Crystals of space group P6_3/mmc and their elastic constant C11, shear modulus and elastic constant C12

For 6 crystals of space group P6_3/mmc we ran GFN1-xTB calculations in tblite 0.8.0. The table shows the resulting elastic constant C11, shear modulus and elastic constant C12. The mean atomic mass in the table is not a calculated result. It follows directly from the formula.

| crystal | C11 (GPa) | shear modulus (GPa) | mean atomic mass (u) | C12 (GPa) |
|---|---|---|---|---|
| BP | 415 | 39.0 | 20.9 | 160 |
| BN | 844 | 79.7 | 12.4 | 240 |
| WSe2 | 183 | 40.0 | 113.9 | 24 |
| SiSn | 94 | 20.8 | 73.4 | 62 |
| WS2 | 205 | 36.8 | 82.7 | 40 |
| Ti4MoN3 | 275 | 69.5 | 41.2 | 151 |

BN comes out on top in elastic constant C12, at 240 GPa, while WSe2 sits at the bottom with 24 GPa. Sorting the crystals by mean atomic mass gives exactly the reverse of the order by elastic constant C12, without a single exception.